This table collects 7 crystals that contain indium. Their elastic constant C33, shear modulus and mean nearest-neighbour distance were calculated with the unnamed code at the r2SCAN level.

```
crystal     structure  C33 (GPa)  shear modulus (GPa)  mean nearest-neighbour distance (Å)
Ga5InAs6         P3m1      157.6                 42.5                                 2.47
GaInAs2         P-4m2       99.0                 36.2                                 2.52
AlGaIn2Se6      P-6m2      122.5                 23.7                                 2.58
InCu2Sb         P-6m2      163.5                 36.7                                 2.60
In4Se3S3          R32      108.2                 22.7                                 2.64
In4GeSb2Se      I-42m       65.2                 21.8                                 2.70
AlIn2Sb3        P-3m1       71.7                 16.4                                 2.94
```

Of all entries, AlIn2Sb3 has the lowest shear modulus and Ga5InAs6 the highest, at 16.4 GPa and 42.5 GPa respectively. Looking at mean nearest-neighbour distance and shear modulus side by side, most crystals with a larger mean nearest-neighbour distance show a lower shear modulus. The trend does not hold for InCu2Sb and GaInAs2. InCu2Sb has a larger mean nearest-neighbour distance than GaInAs2 (2.60 Å and 2.52 Å). Its shear modulus of 36.7 GPa is still higher than the 36.2 GPa of GaInAs2.